The table below lists the effective electron mass and band gap of 9 crystals that contain titanium, calculated with AM05 in VASP 6.6.1. The crystal structures were relaxed beforehand with PBEsol. The mean atomic mass in the table is not a calculated result but follows directly from the chemical formula.

```
crystal	structure	mean atomic mass (u)	electron mass (mₑ)	band gap (eV)
TiSiC2	P6_3mc	24.99	0.357	0.98
Li2TiWO6	P4/m	34.16	0.478	1.54
TiSnPb2O6	P4mm	67.70	0.506	2.28
SrTiO3	P6_3/mmc	36.70	0.629	1.78
ZrTi2Pb3O9	Cmmm	63.50	0.678	2.03
HfTi2Pb3O9	Cmmm	69.32	0.714	2.05
TiSiSn2O8	P3m1	36.78	0.732	3.07
ZrTiPb2O6	P4mm	64.95	0.839	1.70
TiO2	P6_422	26.62	1.148	3.38
```

The effective electron mass and the band gap broadly move together: crystals with a larger effective electron mass mostly show a larger band gap. ZrTiPb2O6 and TiSnPb2O6 go against this tendency. ZrTiPb2O6 has the larger effective electron mass (0.839 mₑ against 0.506 mₑ), yet its band gap is smaller (1.70 eV against 2.28 eV). The largest effective electron mass in the table belongs to TiO2, at 1.148 mₑ, and the smallest to TiSiC2, at 0.357 mₑ. These results say nothing about whether every crystal listed can actually be made. Some are known only as calculated structures.